Results for crystals that contain yttrium: minimum direct gaps

We calculated the minimum direct gaps of 12 crystals that contain yttrium with PBE, using GPAW 26.7.0. The results are collected in the table. All calculations started from structures that had been relaxed with PBEsol. We did not compute the mean atomic mass. It was obtained from the chemical formula.

| crystal | structure | minimum direct gap (eV) | mean atomic mass (u) |
|---|---|---|---|
| YTaO4 | P2_1 | 3.18 | 55.6 |
| LaYAl2O6 | Fm-3m | 3.15 | 37.8 |
| YSc4InN6 | C2/m | 1.51 | 39.0 |
| Na5YSe2S2 | P2_1 | 2.75 | 42.6 |
| LaYSc2O6 | R32 | 4.01 | 41.4 |
| Y2HfTiO7 | Cm | 4.28 | 46.9 |
| YAlN2 | P4/mmm | 0.50 | 36.0 |
| Li4YNbN4 | P2/m | 1.03 | 26.6 |
| YAl4InN6 | P3m1 | 1.57 | 33.0 |
| Y2Ti2O7 | Fd-3m | 2.90 | 35.0 |
| YInAg2H8 | I-4 | 0.47 | 35.6 |
| Y3ScO6 | P-3m1 | 3.47 | 40.8 |

The minimum direct gap was largest for Y2HfTiO7 (4.28 eV) and smallest for YInAg2H8 (0.47 eV). On the whole, the minimum direct gap tended to be larger where the mean atomic mass was higher. The trend did not hold for YSc4InN6 and Y2Ti2O7: YSc4InN6 had the higher mean atomic mass (39.0 u, against 35.0 u for Y2Ti2O7), but its minimum direct gap, 1.51 eV, was smaller than that of Y2Ti2O7, 2.90 eV. Y2Ti2O7 and YInAg2H8 had nearly the same mean atomic mass (35.0 u and 35.6 u) but clearly different minimum direct gaps (2.90 eV and 0.47 eV).